# Volume per atom and formation energy of crystals that contain iridium

The following table gives volume per atom and formation energy for 7 crystals that contain iridium, as calculated by SevenNet 0.13.0 at the SevenNet-0 level.

```
crystal     structure  volume per atom (Å³)  formation energy (eV/atom)
Co3IrSi3Ge         R3                 12.02                      -0.512
HfNiIrSi2       I-4m2                 14.67                      -0.816
GaIr        CsCl type                 14.40                      -0.405
IrSi             Pnma                 14.63                      -0.720
Sr3ZrIrO7        I4mm                 14.65                      -2.466
CoIr2            C2/c                 13.36                       0.030
CoNi2IrSi4         Pm                 12.62                      -0.583
```

The data show a general tendency for formation energy to fall as volume per atom rises. One exception: volume per atom is 14.40 Å³ for GaIr and 12.62 Å³ for CoNi2IrSi4, while formation energy is -0.405 eV/atom for GaIr and -0.583 eV/atom for CoNi2IrSi4, so the formation energy of GaIr is higher despite its larger volume per atom. The largest volume per atom in the table is that of HfNiIrSi2 (14.67 Å³), the smallest that of Co3IrSi3Ge (12.02 Å³).